## Table of defect formation energy, maximum gap near the Fermi level and maximum atomic spin moment for barium vacancies

This table covers 7 barium vacancies. It gives their defect formation energy, maximum gap near the Fermi level and maximum atomic spin moment, calculated with r2SCAN. The program was GPAW 26.7.0.

| crystal | crystal structure | defect | defect formation energy (eV) | max. gap near the Fermi level (eV) | max. spin moment of an atom (μB) |
|---|---|---|---|---|---|
| BaO | rock salt | Ba vacancy, cell of 31 atoms | 6.94 | 2.5 | 0.190 |
| Ba3ZrTi2O9 | Amm2 | Ba vacancy (site 1 of 2), cell of 29 atoms | 9.68 | 2.9 | 0.161 |
| BaTiO3 | Amm2 | Ba vacancy, cell of 29 atoms | 9.84 | 2.4 | 0.296 |
| Ba3MgNb2O9 | P-3m1 | Ba vacancy (site 1 of 2), cell of 29 atoms | 9.90 | 2.8 | 0.273 |
| Ba2ZnWO6 | Fm-3m | Ba vacancy, cell of 39 atoms | 9.92 | 3.4 | 0.078 |
| BaClF | P4/nmm | Ba vacancy, cell of 23 atoms | 12.57 | 6.5 | 0.165 |
| BaAlBO3F2 | P-62c | Ba vacancy, cell of 47 atoms | 12.71 | 7.2 | 0.115 |

The maximum atomic spin moment ranges from 0.078 μB for the Ba vacancy in Ba2ZnWO6 to 0.296 μB for the Ba vacancy in BaTiO3. There is a negative tendency. Where the maximum gap near the Fermi level is larger, the maximum atomic spin moment is mostly smaller. An exception: the Ba vacancy in Ba3MgNb2O9 has a larger maximum gap near the Fermi level than the Ba vacancy in BaO (2.8 eV against 2.5 eV). Its maximum atomic spin moment is larger all the same (0.273 μB against 0.190 μB). All defects carry no charge. Energies are given for exchange of atoms with the pure elements.